## Calculated shear modulus and mean nearest-neighbour distance for crystals of the CsCl type

Below are shear modulus and mean nearest-neighbour distance of 13 crystals of the CsCl type. We calculated them with MACE at the MACE-MPA-0 level.

| crystal | shear modulus (GPa) | mean nearest-neighbour distance (Å) |
|---|---|---|
| AlCo | 116.00 | 2.4684 |
| LuAg | 37.91 | 3.0901 |
| InRh | 46.77 | 2.8042 |
| LaHg | 14.85 | 3.3951 |
| TiCu | 24.17 | 2.6666 |
| AlPd | 41.14 | 2.6517 |
| FeRh | 59.65 | 2.6123 |
| CoGe | 30.77 | 2.4934 |
| LiPb | 14.57 | 3.0963 |
| TiAg | 27.07 | 2.8477 |
| HfOs | 115.71 | 2.8184 |
| RbF | 12.04 | 2.9913 |
| LiHg | 17.99 | 2.8849 |

- The largest mean nearest-neighbour distance in the table belongs to LaHg, at 3.3951 Å. The smallest belongs to AlCo, at 2.4684 Å.
- A higher shear modulus mostly goes with a smaller mean nearest-neighbour distance here.
- HfOs breaks the pattern when set beside CoGe. Its shear modulus is higher (115.71 GPa against 30.77 GPa). Its mean nearest-neighbour distance, however, is larger (2.8184 Å against 2.4934 Å).
- Another exception is LuAg compared with TiCu. The higher shear modulus belongs to LuAg, with 37.91 GPa versus 24.17 GPa for TiCu. The mean nearest-neighbour distance of LuAg is still larger, at 3.0901 Å versus 2.6666 Å for TiCu.